**Results for point defects in crystals that contain chlorine: maximum gap near the Fermi level and maximum atomic spin moment**

We calculated the maximum gap near the Fermi level and maximum atomic spin moment of 14 point defects in crystals that contain chlorine with PBE, using CP2K. The values are collected below. The geometries used here were relaxed with PBEsol in a separate step.

```
crystal,crystal structure,defect,max. gap near the Fermi level (eV),max. spin moment of an atom (μB)
KClO3,R3m,"Sr-doped, cell of 35 atoms",4.498,0.19
Li6MgCl8,Fm-3m,"Cl vacancy (6-fold site), cell of 29 atoms",3.829,0.23
LaB2ClO4,P-1,"N-doped, cell of 32 atoms",3.747,0.90
Na2HCl,R-3m,"Te-doped, −0.8% biaxial strain in the (0001) plane, cell of 28 atoms",2.918,0.79
Cs2LiInCl6,Fm-3m,16.7% O,2.896,0.83
Sr2H2BrCl,P4mm,"H vacancy, cell of 23 atoms",2.775,0.31
CsNiCl3,P6_3/mmc,25% Cu,2.371,1.46
Sr2CN2Cl2,C2/m,25% S,1.948,0.39
Pb2BrClF2,P4mm,"Pb-on-Br antisite, cell of 24 atoms",1.681,0.58
Cs2PdCl4,P4/mmm,"Cl vacancy, cell of 27 atoms",1.601,0.67
Na3Li3I2Cl4,P2/m,"Cl vacancy (site 2 of 2), cell of 23 atoms",1.299,0.31
ZrHfN2Cl2,–,"Te-doped, sheet, cell of 24 atoms",1.173,0.74
RbNiCl3,P6_3/mmc,"Rb vacancy, cell of 29 atoms",1.034,1.30
InCl,Cmcm,"H interstitial, cell of 25 atoms",0.550,0.21
```

Of all entries, Sr-doped KClO3 reaches the largest maximum gap near the Fermi level with 4.498 eV, while the H interstitial in InCl stays at 0.550 eV, the smallest value listed. Knowing the maximum gap near the Fermi level of a crystal in this table says little about its maximum atomic spin moment.